**Calculated densities of states near the Fermi level for crystals that contain aluminium**

Here we compare densities of states near the Fermi level for 18 crystals that contain aluminium. The values come from calculations with r2SCAN, run in VASP. Structure relaxation was done separately, with PBE. The calculations do not give the mean atomic mass. It follows directly from the formula.

| crystal | structure | mean atomic mass (u) | DOS within 0.2 eV of the Fermi level (states/eV per atom) |
|---|---|---|---|
| Al6CoAg | P-6m2 | 41.09 | 0.450 |
| Al4SnC2 | R3m | 35.81 | 0.215 |
| Al2CoCu2 | Imm2 | 48.00 | 0.420 |
| Al2NiRu | P4/mmm | 53.43 | 0.338 |
| V6AlIn | Pm-3 | 55.93 | 1.090 |
| Al5Ni2Cu2Ir | Cm | 57.16 | 0.344 |
| Ce3Al | P6_3/mmc | 111.84 | 2.057 |
| InAlSb2 | Cm | 96.33 | 0.405 |
| Zr2AlN | P6_3/mmc | 55.86 | 0.375 |
| AlIn2Sb2As | P3m1 | 95.84 | 0.031 |
| TiAl3O6 | R3 | 22.48 | 0.431 |
| Al2NiAgSn2 | P-6m2 | 76.32 | 0.333 |
| BaAl2SnO6 | P4/mmm | 40.60 | 0.156 |
| Mn6AlIn | Pm-3 | 58.93 | 1.034 |
| MnAl3O6 | R3 | 23.19 | 0.433 |
| LaAlAu3Si | P2/m | 130.81 | 0.345 |
| Hf4AlInC2 | P-6m2 | 109.97 | 0.257 |
| AlNi | R-3m | 42.84 | 0.386 |

No clear link between density of states near the Fermi level and mean atomic mass appears here. A similar density of states near the Fermi level does not mean a similar mean atomic mass. Al5Ni2Cu2Ir and LaAlAu3Si show this: 0.344 states/eV per atom and 0.345 states/eV per atom, but 57.16 u and 130.81 u. The highest density of states near the Fermi level belongs to Ce3Al (2.057 states/eV per atom). The lowest density of states near the Fermi level belongs to AlIn2Sb2As (0.031 states/eV per atom).